The values of substitution energy, distance to the site's neighbours and change in volume per atom in the table come from MACE-MPA-0+D3(BJ) calculations in MACE on 9 arsenic-doped crystals that contain sulfur.

\begin{tabular}{lrrrrr}
\hline
crystal & crystal structure & defect & substitution energy (eV) & mean distance to neighbours (Å) & change in volume (\%) \\
\hline
Zr2SN2 & P6\_3/mmc & As-doped, cell of 30 atoms & 2.01 & 2.9966 & 0.8 \\
Pd3P2S8 & P-3m1 & As-doped, cell of 26 atoms & 1.16 & 2.2478 & 0.1 \\
ZnHgTeS & Pmm2 & As-doped, cell of 32 atoms & 0.46 & 2.4872 & -1.5 \\
Cd5TeSeS3 & R3m & As-doped, cell of 40 atoms & 0.81 & 2.5734 & -0.9 \\
Ga3InS4 & P3m1 & As-doped, cell of 32 atoms & 1.93 & 2.5668 & -0.3 \\
Sb4Se3S3 & Pmc2\_1 & As-doped, cell of 40 atoms & 1.09 & 2.9367 & -0.2 \\
CuBiSCl2 & Cmcm & As-doped, cell of 30 atoms & 1.34 & 2.3142 & 2.0 \\
Zr2Hf3SeS9 & Cm & As-doped, cell of 30 atoms & 2.41 & 2.6608 & 0.0 \\
Mo2TeSe2S & P3m1 & As-doped, cell of 36 atoms & 0.17 & 2.5623 & -1.3 \\
\hline
\end{tabular}

Where the substitution energy is higher, the change in volume per atom is usually larger too. One exception involves As-doped Zr2Hf3SeS9 and As-doped CuBiSCl2. The substitution energy of As-doped Zr2Hf3SeS9 is higher (2.41 eV against 1.34 eV), but its change in volume per atom is smaller (0.0 % against 2.0 %). All defects here carry no charge. Their energies assume that atoms are exchanged with the pure elements.